For 17 point defects in crystals that contain tantalum I ran HSE06 calculations in VASP 6.6.1. The table shows the resulting gap between filled and empty levels and maximum atomic spin moment. The structures were relaxed beforehand with r2SCAN, not with the method used for these values.

```
crystal     crystal structure                                      defect  gap between filled and empty levels (eV)  max. spin moment of an atom (μB)
MgTa2O6              P4_2/mnm                  Ru-doped, cell of 36 atoms                                     2.483                               2.2
LaTaO4                 Cmc2_1                                     6.25% P                                     1.629                               0.3
ScTaO4                   P2/c                  Mo-doped, cell of 24 atoms                                     1.891                               0.8
YScTa2O8                   P2                                     12.5% F                                     1.000                               0.3
TaNbO5                 P2_1/m                                        5% N                                     1.759                               0.6
LiTaO3                    R3c                  Ba-doped, cell of 40 atoms                                     2.434                               0.6
TaInO4                   P2/c                  Re-doped, cell of 24 atoms                                     1.875                               1.7
Ta2O5                    Cmmm                                      25% Pd                                     0.462                               0.3
LuScTa2O8                  P2                  Mo-doped, cell of 24 atoms                                     2.168                               0.9
CaTaAlO5                 C2/c                  Ge-doped, cell of 32 atoms                                     0.000                               0.3
ScZrTaO6               P4_2nm                Ta vacancy, cell of 35 atoms                                     1.834                               1.1
TaVO5                  P2_1/m                                        5% N                                     1.431                               0.5
Lu2TaNbO8                  P2  Lu vacancy (site 1 of 2), cell of 23 atoms                                     1.632                               0.5
Y3TaO7                   Cmcm                  Mo-doped, cell of 44 atoms                                     2.093                               0.8
Ta3N5                    Cmcm                  Ru-doped, cell of 48 atoms                                     1.397                               2.0
Ba3SrTa2O9             P6_3/m                   N-doped, cell of 30 atoms                                     2.161                               0.6
YTaO4                    P2/c                  Ca-doped, cell of 24 atoms                                     0.000                               0.1
```

- The gap between filled and empty levels of Mo-doped ScTaO4 (1.891 eV) is very close to that of Re-doped TaInO4 (1.875 eV). Their maximum atomic spin moment is not: I get 0.8 μB and 1.7 μB.
- As a rough trend, the entries with a larger gap between filled and empty levels also have a larger maximum atomic spin moment.
- I'd point to Ba-doped LiTaO3 and Ru-doped Ta3N5 as one exception. The gap between filled and empty levels is 2.434 eV for Ba-doped LiTaO3 and 1.397 eV for Ru-doped Ta3N5, while the maximum atomic spin moment is 0.6 μB for Ba-doped LiTaO3 and 2.0 μB for Ru-doped Ta3N5, so the maximum atomic spin moment of Ba-doped LiTaO3 is smaller despite its larger gap between filled and empty levels.